## Overview of the calculated maximum atomic spin moment and density of states near the Fermi level of point defects in crystals that contain niobium

Calculations with PBE, carried out in SIESTA 5.4.2, provided the maximum atomic spin moment and density of states near the Fermi level of the 13 point defects in crystals that contain niobium given in the table. The geometries were not relaxed in these calculations but had been optimized earlier with PBEsol.

```
crystal     crystal structure                                                            defect  max. spin moment of an atom (μB)  DOS within 0.4 eV of the Fermi level (states/eV per atom)
NbCo2             cubic Laves                                      Nb vacancy, cell of 23 atoms                               0.0                                                        1.4
TiNbCo4                 F-43m                               Nb-on-Ti antisite, cell of 24 atoms                               0.1                                                        1.4
Nb2Cr2CN                 P4mm                                        Al-doped, cell of 24 atoms                               0.3                                                        0.5
NbFeB                   P-62m                         B vacancy (6-fold site), cell of 26 atoms                               0.5                                                        0.5
NbCo3              Cu3Au type                                      Nb vacancy, cell of 31 atoms                               1.1                                                        1.0
TaNbCo4                 F-43m                               Co-on-Ta antisite, cell of 24 atoms                               1.1                                                        1.4
TaNb3Co8                  R3m                                                          12.5% Fe                               1.4                                                        1.4
NbV2WO8                  Cmm2                  Nb-on-V antisite (site 2 of 2), cell of 24 atoms                               1.7                                                        0.4
ZrNbC2                   R-3m                                        Mn-doped, cell of 28 atoms                               2.4                                                        0.3
NbFeCo3Cu3              P-4m2                                                          16.7% Zn                               2.8                                                        0.9
TaNbAl6                  C2/m                                        Fe-doped, cell of 24 atoms                               2.9                                                        0.3
Nb4MnC2S4                P2/m                                                          12.5% Br                               3.7                                                        0.4
NbFeO4                   Cmmm  N-doped, +2% biaxial strain in the (001) plane, cell of 24 atoms                               4.0                                                        0.3
```

The maximum atomic spin moment ranges from 0.0 μB for the Nb vacancy in NbCo2 to 4.0 μB for N-doped NbFeO4. The maximum atomic spin moments and densities of states near the Fermi level in the table are broadly anticorrelated: crystals with a larger maximum atomic spin moment mostly show a lower density of states near the Fermi level. One deviation from the trend is found when TaNb3Co8 with 12.5% Fe is compared with Al-doped Nb2Cr2CN: with a larger maximum atomic spin moment (1.4 μB against 0.3 μB), TaNb3Co8 with 12.5% Fe nevertheless has a density of states near the Fermi level that is higher (1.4 states/eV per atom against 0.5 states/eV per atom).